The table lists 8 crystals of space group Ama2. For each one it gives the Young's modulus, volume per atom, bulk modulus and formation energy. All values were calculated with PET-OMat-S in UPET.

```
crystal,Young's modulus (GPa),volume per atom (Å³),bulk modulus (GPa),formation energy (eV/atom)
TaMnZn,180.61,14.066,170.22,-0.0457
LaZnCo2Ni2,122.28,14.946,116.75,-0.1795
Zn4TeSe2S,68.33,24.136,53.73,-0.6508
CuAgHgGeS4,40.53,22.435,53.07,-0.1692
CuAgHgGeSe4,34.54,26.010,47.46,-0.1640
CuAgHgGeTe4,28.72,31.580,39.70,-0.0827
MgZnCd2Te4,38.25,34.123,35.76,-0.5593
CdAg2SiTe4,21.65,32.861,33.47,-0.1023
```

TaMnZn has the smallest volume per atom of all entries. MgZnCd2Te4 has the largest volume per atom. As a rule, a larger volume per atom comes with a lower bulk modulus. There may be exceptions. Take Zn4TeSe2S and CuAgHgGeS4. The volume per atom of Zn4TeSe2S is larger (24.136 Å³ vs. 22.435 Å³), but its bulk modulus is higher (53.73 GPa vs. 53.07 GPa). This goes against the trend. Split the table into two groups. The 4 crystals that contain tellurium have a mean volume per atom of 30.675 Å³. The rest have a mean of 19.364 Å³.